Listed are 10 point defects in crystals that contain carbon with their maximum shift of a host atom, density of states near the Fermi level and defect formation energy, as calculated by PBE in GPAW.

```
crystal    crystal structure                                                                   defect  max. shift of a host atom (Å)  DOS within 0.4 eV of the Fermi level (states/eV per atom)  defect formation energy (eV)
Si2GeC                   R3m                         C-on-Ge antisite (site 1 of 2), cell of 32 atoms                          0.948                                                       0.19                        -1.382
TaC              zinc blende                                         F interstitial, cell of 33 atoms                          0.083                                                       0.37                        -1.207
TiTaNbC3                P3m1                                      Ti-on-Nb antisite, cell of 24 atoms                          0.022                                                       0.32                        -0.659
Ge3C                    P3m1                                         H interstitial, cell of 37 atoms                          0.629                                                       0.20                        -0.129
TaNb2C3                P-3m1                                      Ta-on-Nb antisite, cell of 24 atoms                          0.011                                                       0.34                        -0.054
MoSiC2                 P-4m2  F interstitial, +1% biaxial strain in the (001) plane, cell of 33 atoms                          0.188                                                       0.64                         0.087
MoSi3C4                 P3m1                                C vacancy (site 3 of 4), cell of 31 atoms                          0.196                                                       0.28                         0.899
Si3C                   P-4m2                               Si vacancy (next to 2 C), cell of 31 atoms                          0.508                                                       0.21                         1.217
Si2C                    P3m1                         C-on-Si antisite (next to 4 C), cell of 24 atoms                          0.231                                                       0.21                         3.752
Si4GeSnC4               P3m1                         C-on-Si antisite (site 2 of 4), cell of 30 atoms                          0.276                                                       0.16                         4.389
```

The largest maximum shift of a host atom in the table is found for the C-on-Ge antisite in Si2GeC (0.948 Å), the smallest for the Ta-on-Nb antisite in TaNb2C3 (0.011 Å). On the whole, the density of states near the Fermi level is lower where the maximum shift of a host atom is larger, although the tendency is not strict. One departure from this is found for the H interstitial in Ge3C compared with the C-on-Si antisite in Si4GeSnC4. The maximum shift of a host atom is larger for the H interstitial in Ge3C (0.629 Å against 0.276 Å), but the density of states near the Fermi level is higher (0.20 states/eV per atom against 0.16 states/eV per atom). Among the 3 crystals that contain germanium, the maximum shift of a host atom averages 0.618 Å, against 0.177 Å among the others. The defects are neutral, and their energies are given for atoms exchanged with the pure elements.